# The density of states near the Fermi level and Fermi velocity of crystals of space group P-3m1

GPAW was used to compute the density of states near the Fermi level and Fermi velocity of 8 crystals of space group P-3m1 with RPBE. The table collects the results. Before these calculations, the structures had been relaxed with PBE. The mean atomic mass is simply worked out from the chemical formula, not from the calculations.

```
crystal  DOS within 0.2 eV of the Fermi level (states/eV per atom)  mean atomic mass (u)  mean Fermi velocity (×10⁵ m/s)
ZnNiBi2                                                      0.453                135.51                           6.180
Ti2CN                                                        0.421                 30.44                           3.753
NiRuBi2                                                      0.703                144.43                           4.975
NiAuBi2                                                      0.476                168.41                           6.111
NiAuSn2                                                      0.471                123.27                           7.146
NiPdBi2                                                      0.606                145.77                           6.408
WMoN2                                                        0.458                 76.95                           7.137
TaMoN2                                                       0.410                 76.23                           5.987
```

As a rule, the mean atomic mass goes up with the density of states near the Fermi level. It is a tendency, not a law. Not every crystal fits. NiRuBi2 has a higher density of states near the Fermi level than NiAuBi2, 0.703 states/eV per atom against 0.476 states/eV per atom. Yet its mean atomic mass is lower, 144.43 u against 168.41 u. The density of states near the Fermi level ranges from 0.410 states/eV per atom for TaMoN2 up to 0.703 states/eV per atom for NiRuBi2.